This table summarizes work function and mean nearest-neighbour distance of 8 films with (010) faces, as computed at the r2SCAN level with VASP 6.6.1.

| crystal | crystal structure | film | work function (eV) | mean nearest-neighbour distance (Å) |
|---|---|---|---|---|
| BaN2(010) | C2/c | 8.7 Å | 1.633 | 1.70 |
| MgZnO2(010) | Cmmm | 11.7 Å | 5.163 | 1.91 |
| NiPdSi2(010) | Pmn2_1 | 5.4 Å | 5.006 | 2.33 |
| NiGe(010) | Pnma | 3.5 Å | 4.981 | 2.35 |
| TiNiGe(010) | Pnma | 7.5 Å | 4.461 | 2.38 |
| TiMoP2(010) | Imm2 | 4.9 Å | 4.451 | 2.39 |
| W3Mo2(010) | Fmmm | 8.9 Å | 4.793 | 2.68 |
| Ag2Pd3Sn(010) | C2/m | 6.2 Å | 4.481 | 2.74 |

Across these crystals, work function does not follow mean nearest-neighbour distance in any evident way. We find the smallest mean nearest-neighbour distance for BaN2(010), 1.70 Å, and the largest for Ag2Pd3Sn(010), 2.74 Å.